This table covers 11 point defects in crystals that contain selenium. For each of them it gives the distance to the site's neighbours and change in volume per atom. The values come from PBE+D3(BJ) calculations run in VASP.

```
crystal	crystal structure	defect	mean distance to neighbours (Å)	change in volume (%)
HfSe2	CdI2 type	Cl-doped, cell of 27 atoms	2.68	-0.9
MoSeS	P6_3mc	N-doped, cell of 24 atoms	2.00	-1.3
TaWSe2S2	P3m1	P-doped, cell of 36 atoms	2.44	-0.4
Sb2Te2Se	R-3m	25% P, +2% biaxial strain in the (0001) plane	2.75	-6.6
Mo4Se5S3	Pm	10% As	2.53	-1.4
W4TeSe7	P3m1	I-doped, cell of 36 atoms	2.76	0.8
VSeS	P3m1	8.33% Br	2.53	0.4
Mo2TeSe3	P3m1	S-doped, cell of 24 atoms	2.42	-0.8
W2SeS3	P-3m1	8.33% Nb	2.50	0.2
WSnSeS3	P3m1	As-doped, −1% biaxial strain in the (0001) plane, cell of 24 atoms	2.58	-1.8
HfSeS	Pm	25% As	2.72	-1.5
```

In this table, the distance to the site's neighbours does not follow the change in volume per atom in any clear way.